### Degree of spin polarisation near the Fermi level, Fermi velocity and net spin moment per atom calculated for crystals of two elements

In this example, 6 crystals of two elements are compared. Their degree of spin polarisation near the Fermi level, Fermi velocity and net spin moment per atom were calculated with rSCAN, using GPAW. Before these calculations, the crystal structures had been relaxed with PBEsol.

| crystal | structure | degree of spin polarisation (%) | mean Fermi velocity (×10⁵ m/s) | net moment per atom (μB) |
|---|---|---|---|---|
| CrN | rock salt | 77.14 | 2.37 | 1.4 |
| CoAg | WC type | 47.44 | 5.67 | 0.9 |
| AlCo | R-3m | 63.77 | 3.27 | 0.5 |
| CoPd | CsCl type | 79.34 | 4.25 | 1.2 |
| CoCu2 | fluorite | 29.04 | 6.65 | 0.7 |
| FeNi3 | Cu3Au type | 56.18 | 3.94 | 1.3 |

For CoPd, the degree of spin polarisation near the Fermi level is highest in the table, at 79.34 %. For CoCu2, it is lowest, at 29.04 %. In general, the Fermi velocity tends to be lower where the degree of spin polarisation near the Fermi level is higher. This is a tendency, not a strict rule. An exception to this tendency is formed by CoPd and AlCo. The degree of spin polarisation near the Fermi level of CoPd is higher (79.34 % against 63.77 %), yet its Fermi velocity (4.25 ×10⁵ m/s) is higher than that of AlCo (3.27 ×10⁵ m/s).